**Point defects in crystals that contain oxygen, calculated outward shift of the neighbours, maximum shift of a host atom, defect formation energy and maximum gap near the Fermi level**

Listed below are 9 point defects in crystals that contain oxygen together with their outward shift of the neighbours, maximum shift of a host atom, defect formation energy and maximum gap near the Fermi level. All values were calculated with PBEsol using VASP 6.6.1.

| crystal | crystal structure | defect | mean outward shift of neighbours (Å) | max. shift of a host atom (Å) | defect formation energy (eV) | max. gap near the Fermi level (eV) |
|---|---|---|---|---|---|---|
| Mg2ZnO3 | C2/m | O vacancy (next to 6 Mg), −1% biaxial strain in the (11-20) plane, cell of 23 atoms | 0.012 | 0.0 | 6.847 | 1.16 |
| MgO | P4_2/mnm | O vacancy, cell of 31 atoms | 0.010 | 0.0 | 0.769 | 2.03 |
| NaLiTaNbO6 | C2 | O vacancy (site 1 of 3), cell of 29 atoms | 0.005 | 0.2 | 5.886 | 2.56 |
| YAlO3 | Imma | O vacancy (5-fold site), cell of 39 atoms | -0.005 | 0.0 | 6.634 | 2.58 |
| Al3InO6 | Cm | In-on-Al antisite (site 2 of 3), cell of 30 atoms | 0.198 | 0.3 | 3.825 | 2.81 |
| La3YO6 | P3m1 | O vacancy (site 6 of 6), cell of 29 atoms | 0.023 | 0.1 | 6.304 | 2.89 |
| ZrSiO4 | I4_1/a | Si-on-Zr antisite, cell of 24 atoms | -0.054 | 0.3 | 6.087 | 3.09 |
| CaMgC2O6 | R-3 | Mg vacancy, cell of 39 atoms | 0.165 | 0.2 | 9.294 | 5.04 |
| CsP2H5O8 | P-1 | O vacancy (site 8 of 8), cell of 31 atoms | -0.699 | 0.8 | 3.308 | 5.77 |

The largest maximum gap near the Fermi level in the table is found for the O vacancy in CsP2H5O8 (5.77 eV), the smallest for the O vacancy in Mg2ZnO3 (1.16 eV). A tendency can be seen for the maximum gap near the Fermi level to be larger in crystals whose maximum shift of a host atom is larger. The In-on-Al antisite in Al3InO6 and the Mg vacancy in CaMgC2O6 go against this. Although the maximum shift of a host atom of the In-on-Al antisite in Al3InO6 (0.3 Å) is larger than that of the Mg vacancy in CaMgC2O6 (0.2 Å), a smaller maximum gap near the Fermi level is obtained for the In-on-Al antisite in Al3InO6: 2.81 eV against 5.04 eV.

All defects are taken as neutral. Their energies are given for atoms exchanged with the pure elements.